We calculate the defect formation energy and density of states near the Fermi level of 14 carbon interstitials with r2SCAN, using VASP 6.6.1, and collect the results in the table below.

\begin{tabular}{lrrrr}
\hline
crystal & crystal structure & defect & defect formation energy (eV) & DOS within 0.4 eV of the Fermi level (states/eV per atom) \\
\hline
Zr3CN & R-3 & C interstitial, cell of 31 atoms & -1.72 & 0.487 \\
Ta4Nb4CN3 & P3m1 & C interstitial, cell of 49 atoms & -0.86 & 0.418 \\
Pd & P6\_3/mmc & C interstitial, cell of 37 atoms & 0.35 & 1.586 \\
ThAl3 & P6\_3/mmc & C interstitial, cell of 25 atoms & 0.81 & 0.429 \\
ZrAl3 & I4/mmm & C interstitial, cell of 41 atoms & 1.37 & 0.263 \\
Ti5Se4 & I4/m & C interstitial, cell of 28 atoms & 1.52 & 0.633 \\
Co & fcc & C interstitial, cell of 28 atoms & 1.66 & 0.844 \\
Al6Co3NiRu2 & Pmmm & C interstitial, cell of 25 atoms & 2.74 & 0.311 \\
PaN & rock salt & C interstitial, cell of 33 atoms & 2.85 & 0.683 \\
TaSi2 & P6\_222 & C interstitial, cell of 28 atoms & 3.53 & 0.268 \\
Si4GeSn2C5 & Cm & C interstitial, cell of 37 atoms & 3.72 & 0.102 \\
CoPdO2 & R-3m & C interstitial, cell of 29 atoms & 3.82 & 0.203 \\
ZrHf2C3 & P-3m1 & C interstitial, cell of 25 atoms & 4.20 & 0.148 \\
Hf3CN2 & P2\_1/m & C interstitial, cell of 25 atoms & 4.30 & 0.205 \\
\hline
\end{tabular}

- Crystals with a higher density of states near the Fermi level tend to have a lower defect formation energy, although the trend is not strict.
- Compared with the C interstitial in Ta4Nb4CN3, the C interstitial in Co has a higher density of states near the Fermi level (0.844 states/eV per atom against 0.418 states/eV per atom) but a higher defect formation energy (1.66 eV against -0.86 eV), contrary to the trend.
- The C interstitial in Pd has the highest density of states near the Fermi level in the table (1.586 states/eV per atom), and the C interstitial in Si4GeSn2C5 has the lowest density of states near the Fermi level (0.102 states/eV per atom).

We consider neutral defects only, and the energies assume atoms exchanged with the pure elements.